The table below lists the density of states near the Fermi level and work function of 10 films that contain platinum, calculated with LDA in VASP. Before these calculations, the structures had been relaxed with another method, PBEsol.

| crystal | crystal structure | film | DOS within 0.2 eV of the Fermi level (states/eV per atom) | work function (eV) |
|---|---|---|---|---|
| NiPtSiGe(010) | P2_1/m | 7.1 Å | 0.54 | 5.010 |
| Pt2SiGe(100) | Pmma | 7.3 Å | 0.27 | 5.219 |
| CoPtSiGe(110) | P4mm | 7.0 Å | 0.66 | 5.163 |
| SrPtGe3(100) | I4mm | 9.0 Å | 0.37 | 4.253 |
| Pt4SiGe(100) | C2/m | 13.3 Å | 0.26 | 5.300 |
| VPt3(100) | I4/mmm | 5.8 Å | 1.26 | 5.322 |
| Ni3Pd5Pt2Ge10(100) | – | 9 Å, Pt at the surface | 0.46 | 5.050 |
| ZrPtSi2(100) | Pmn2_1 | 8.1 Å | 0.39 | 4.373 |
| NaInPtPb(110) | F-43m | 7.3 Å | 0.50 | 3.366 |
| AlCoPt(100) | I4mm | 6.9 Å | 0.92 | 4.974 |

In this table, the work function and the density of states near the Fermi level show no clear relation. Of all crystals in the table, VPt3(100) has the highest density of states near the Fermi level (1.26 states/eV per atom), and Pt4SiGe(100) has the lowest density of states near the Fermi level (0.26 states/eV per atom). Pt4SiGe(100) and VPt3(100) have nearly the same work function (5.300 eV and 5.322 eV), but their density of states near the Fermi level differs clearly: 0.26 states/eV per atom against 1.26 states/eV per atom.